We report calculated maximum gap near the Fermi level and defect formation energy for 11 point defects in crystals that contain oxygen. Calculations used PBE in Quantum ESPRESSO.

```
crystal,crystal structure,defect,max. gap near the Fermi level (eV),defect formation energy (eV)
MgO,I4/mmm,"Li interstitial, −1.2% biaxial strain in the (001) plane, cell of 33 atoms",4.64,5.378
SiGeO4,C222_1,"Ge-on-Si antisite, cell of 24 atoms",3.92,3.554
ScGa3O6,R3,"Sc-on-Ga antisite (site 3 of 3), cell of 40 atoms",3.26,-4.161
ZrSiO4,F-43m,"O vacancy, cell of 23 atoms",3.22,5.843
AlGaO3,Cm,"Al-on-Ga antisite (6-fold site), cell of 30 atoms",3.09,-2.953
ScNbO4,Cmc2_1,"O interstitial, cell of 25 atoms",2.68,0.463
HfSi2SnO8,I-4m2,"Sn-on-Si antisite (site 2 of 2), cell of 36 atoms",2.39,5.944
HfSn3O8,P2/m,"Hf-on-Sn antisite (site 2 of 2), cell of 24 atoms",1.84,-5.483
NaLiAg2O2,C2/c,"Na-on-Li antisite, cell of 24 atoms",1.08,0.731
WO3,P-42_1m,"W vacancy, cell of 31 atoms",0.98,12.352
WMoO6,P4mm,"O vacancy (next to 1 W), cell of 31 atoms",0.36,3.139
```

Maximum gap near the Fermi level varies independently of defect formation energy across the listed crystals, as far as the table shows. Among the listed crystals, maximum gap near the Fermi level is largest for the Li interstitial in MgO (4.64 eV) and smallest for the O vacancy in WMoO6 (0.36 eV). Defects are treated in the neutral charge state. Formation energies are given relative to the pure elements as reservoirs.